**Calculation results for crystals of space group P31c, lattice parameter a and density**

This table holds calculated lattice parameter a and density for 8 crystals of space group P31c. The method was PET-MAD-S 1.6, run in UPET. Unlike the other columns, the mean atomic mass is fixed by the formula. It was not calculated.

```
crystal    a (Å)  mean atomic mass (u)  density (g/cm³)
Ge3Sb4   11.2643                100.70            5.325
Ge3As4   10.3925                 73.94            4.915
Si3As4   10.1478                 54.85            3.906
Ge3P4     9.9518                 48.83            3.686
Si3P4     9.7341                 29.74            2.390
Sn3N4     9.1326                 58.88            5.756
Ge3N4     8.2040                 39.13            5.257
Si3N4     7.7450                 20.04            3.189
```

Crystals with a larger lattice parameter a mostly have a higher mean atomic mass as well. Ge3P4 and Sn3N4 break the tendency. With 9.9518 Å, the lattice parameter a of Ge3P4 is larger than the 9.1326 Å of Sn3N4. Its mean atomic mass, 48.83 u, is lower than the 58.88 u of Sn3N4. Consider Si3N4 7.7450 Å, Ge3N4 8.2040 Å, Sn3N4 9.1326 Å. Only one element changes, moving down a group. Each step raises the lattice parameter a.